Each row is one of 9 films that contain nickel. The columns give the mean nearest-neighbour distance and surface energy. These were calculated in Quantum ESPRESSO 7.5 with PBEsol.

```json
[
  {"crystal": "Al2NiAg(11-20)", "crystal structure": "R-3m", "film": "8.4 Å", "mean nearest-neighbour distance (Å)": 2.49, "surface energy (J/m²)": 1.444},
  {"crystal": "NiGe(010)", "crystal structure": "Pnma", "film": "3.5 Å", "mean nearest-neighbour distance (Å)": 2.36, "surface energy (J/m²)": 1.488},
  {"crystal": "NiPt2(0001)", "crystal structure": "CdI2 type", "film": "6.5 Å", "mean nearest-neighbour distance (Å)": 2.57, "surface energy (J/m²)": 1.429},
  {"crystal": "LaMg2Ni(001)", "crystal structure": "Cmcm", "film": "4.1 Å", "mean nearest-neighbour distance (Å)": 2.69, "surface energy (J/m²)": 1.055},
  {"crystal": "Co2NiCu2(001)", "crystal structure": "Immm", "film": "6.2 Å", "mean nearest-neighbour distance (Å)": 2.39, "surface energy (J/m²)": 3.186},
  {"crystal": "Al3Ni(010)", "crystal structure": "C2/m", "film": "5.6 Å", "mean nearest-neighbour distance (Å)": 2.52, "surface energy (J/m²)": 1.390},
  {"crystal": "Li4NiPdAs4(100)", "crystal structure": "C2/m", "film": "18.9 Å", "mean nearest-neighbour distance (Å)": 2.52, "surface energy (J/m²)": 0.347},
  {"crystal": "ZrNiGe2(100)", "crystal structure": "Pmn2_1", "film": "7.8 Å", "mean nearest-neighbour distance (Å)": 2.47, "surface energy (J/m²)": 1.419},
  {"crystal": "LaNi2Ge2(100)", "crystal structure": "I4/mmm", "film": "8.3 Å", "mean nearest-neighbour distance (Å)": 2.45, "surface energy (J/m²)": 1.409}
]
```

Crystals with a larger mean nearest-neighbour distance mostly have a lower surface energy. Compare Al2NiAg(11-20) and LaNi2Ge2(100). Al2NiAg(11-20) has a larger mean nearest-neighbour distance, 2.49 Å against 2.45 Å. Yet its surface energy is higher, 1.444 J/m² against 1.409 J/m². The surface energy is highest for Co2NiCu2(001) (3.186 J/m²) and lowest for Li4NiPdAs4(100) (0.347 J/m²).